Point defects in crystals that contain sulfur and their density of states near the Fermi level and substitution energy

For 12 point defects in crystals that contain sulfur, we calculated the density of states near the Fermi level and substitution energy with PBE+D3(BJ) as implemented in the unnamed plane-wave code.

| crystal | crystal structure | defect | DOS within 0.4 eV of the Fermi level (states/eV per atom) | substitution energy (eV) |
|---|---|---|---|---|
| Ti4Se7S | Pm | P-doped, cell of 48 atoms | 0.42 | 1.07 |
| TiPdMoS6 | Cm | Sb-doped, cell of 45 atoms | 0.30 | 0.83 |
| Ti2Se3S | P3m1 | Te-doped, cell of 24 atoms | 0.32 | 0.67 |
| VMoS4 | P-6m2 | Cl-doped, cell of 24 atoms | 0.42 | 0.61 |
| Pt4TeSe6S | P3m1 | Cl-doped, cell of 48 atoms | 0.30 | 0.44 |
| Ge5Se3S7 | P3m1 | Te-doped, cell of 60 atoms | 0.17 | 0.41 |
| Pd2Te2SeS | P3m1 | I-doped, cell of 36 atoms | 0.48 | 0.23 |
| VWS4 | P-6m2 | Nb-doped, cell of 24 atoms | 0.40 | -0.52 |
| Nb2WMoS8 | Pmm2 | Ta-doped, cell of 48 atoms | 0.43 | -0.55 |
| TaSnSe2S2 | Pm | Cl-doped, cell of 24 atoms | 0.32 | -0.77 |
| TiSnS4 | P2/m | Hf-doped, cell of 24 atoms | 0.16 | -0.88 |
| Ta3NbSeS7 | P3m1 | Cl-doped, cell of 48 atoms | 0.60 | -1.07 |

P-doped Ti4Se7S shows the highest substitution energy, 1.07 eV. At the other end, Cl-doped Ta3NbSeS7 has the lowest substitution energy, -1.07 eV. No consistent trend connects the substitution energy with the density of states near the Fermi level in this table. Each defect is neutral. The reported energies correspond to exchange of atoms with the pure elements.